## Calculated effective hole mass and band gap of crystals that contain magnesium

For 12 crystals that contain magnesium, the effective hole mass and band gap were calculated with AM05 using SIESTA 5.4.2, and the results are collected in the following table. Before these calculations, the structures were relaxed with a different method, PBEsol. The mean atomic mass given in the table is not a calculated result but follows directly from the chemical formula.

| crystal | hole mass (mₑ) | mean atomic mass (u) | band gap (eV) |
|---|---|---|---|
| Mg8Hg4Te7Se4S (P3m1) | 0.211 | 93.25 | 0.62 |
| Mg8Hg4TeSe4S7 (P3m1) | 0.277 | 69.36 | 0.85 |
| Mg3Cd3Se2S4 (Cm) | 0.497 | 58.03 | 0.59 |
| Mg4TeSe2S (P3m1) | 0.516 | 51.85 | 1.56 |
| MgZn7O8 (Amm2) | 0.543 | 38.12 | 1.13 |
| MgTiSb2S6 (R3) | 0.613 | 50.81 | 0.70 |
| MgTiBi2S6 (R3) | 0.665 | 68.25 | 0.79 |
| MgZn3O4 (P3m1) | 0.801 | 35.56 | 1.29 |
| MgAlGaO4 (Imma) | 1.633 | 26.43 | 3.93 |
| MgTiIn2S6 (R3) | 1.851 | 49.42 | 0.93 |
| Mg2SiGeO6 (Cc) | 2.342 | 24.53 | 3.30 |
| MgAl4CoO8 (F-43m) | 3.917 | 22.80 | 0.53 |

Sorting the crystals by mean atomic mass reveals a general tendency for the effective hole mass to be smaller where the mean atomic mass is higher. Comparing MgTiBi2S6 with Mg4TeSe2S shows a departure from the tendency: MgTiBi2S6 has the higher mean atomic mass (68.25 u versus 51.85 u) but the larger effective hole mass (0.665 mₑ versus 0.516 mₑ).

At 3.917 mₑ, the effective hole mass of MgAl4CoO8 is largest among these crystals, and at 0.211 mₑ, that of Mg8Hg4Te7Se4S is smallest. Taking the 7 crystals that contain sulfur as one group, their mean effective hole mass comes to 0.661 mₑ, against 1.847 mₑ for all other crystals in the table. Calculations of this kind do not show whether all of these crystals can actually be made, and some of them exist only on paper.